### Calculated density of states near the Fermi level and mean nearest-neighbour distance for crystals that contain phosphorus

I ran PBEsol calculations in VASP for 9 crystals that contain phosphorus, and the table collects the resulting density of states near the Fermi level and mean nearest-neighbour distance. The average atomic mass is just a consequence of the composition, so it is not an output of the calculations.

| crystal | mean atomic mass (u) | DOS within 0.2 eV of the Fermi level (states/eV per atom) | mean nearest-neighbour distance (Å) |
|---|---|---|---|
| Y2PBrCl2 (Pmmm) | 60 | 0.26 | 2.71 |
| KTiPBr2 (P-6m2) | 56 | 0.26 | 2.62 |
| AlGa2Sb2P (P3m1) | 73 | 0.05 | 2.50 |
| GaInSbP3 (P3m1) | 67 | 0.16 | 2.49 |
| TaNbMoP3 (R3) | 77 | 0.42 | 2.49 |
| TaWMo3P5 (P3m1) | 81 | 0.39 | 2.45 |
| CaFe2P2 (I4/mmm) | 43 | 0.41 | 2.35 |
| V2SiP2S2 (P-6m2) | 37 | 0.46 | 2.32 |
| GdFePO (P4/nmm) | 65 | 0.41 | 2.21 |

On the whole, the density of states near the Fermi level goes down as the mean nearest-neighbour distance goes up: where the mean nearest-neighbour distance is larger, the density of states near the Fermi level is usually lower. An example that does not fit is Y2PBrCl2 against AlGa2Sb2P: 2.71 Å against 2.50 Å in mean nearest-neighbour distance, but 0.26 states/eV per atom against 0.05 states/eV per atom in density of states near the Fermi level, so the density of states near the Fermi level of Y2PBrCl2 is higher.